Calculated transverse speed of sound, maximum zone-centre phonon frequency without LO shift and longitudinal speed of sound for crystals that contain tantalum

Calculations with r2SCAN, performed in the unnamed code, provide the transverse speed of sound, maximum zone-centre phonon frequency without LO shift and longitudinal speed of sound of the 11 crystals that contain tantalum tabulated below.

| crystal | structure | transverse speed of sound (km/s) | max. phonon at Γ, no LO shift (cm⁻¹) | longitudinal speed of sound (km/s) |
|---|---|---|---|---|
| LuYTa2O8 | C2 | 3.0 | 822 | 5.622 |
| Ta3NbC4 | I4/mmm | 4.3 | 619 | 7.100 |
| TaW2N3 | P-62m | 3.5 | 591 | 6.412 |
| Ta2WN3 | R32 | 3.8 | 582 | 6.559 |
| TaVMoP3 | P3m1 | 4.1 | 422 | 6.907 |
| TaWSi2Ge2 | P4/mmm | 3.9 | 408 | 6.186 |
| Ta4NbP5 | P-6m2 | 3.5 | 403 | 6.083 |
| TiTaAlW | F-43m | 2.4 | 325 | 4.910 |
| TiTaAlRu | P4mm | 2.6 | 293 | 5.106 |
| TaWMo2 | Cmm2 | 2.9 | 250 | 5.439 |
| TaNbSb2 | Imm2 | 2.3 | 228 | 4.546 |

In general, the maximum zone-centre phonon frequency without LO shift is higher where the longitudinal speed of sound is higher. Against this tendency, TaVMoP3 has a higher longitudinal speed of sound than LuYTa2O8 (6.907 km/s and 5.622 km/s) but a lower maximum zone-centre phonon frequency without LO shift (422 cm⁻¹ and 822 cm⁻¹). Among the entries, LuYTa2O8 has the highest maximum zone-centre phonon frequency without LO shift, at 822 cm⁻¹, and TaNbSb2 has the lowest maximum zone-centre phonon frequency without LO shift, at 228 cm⁻¹.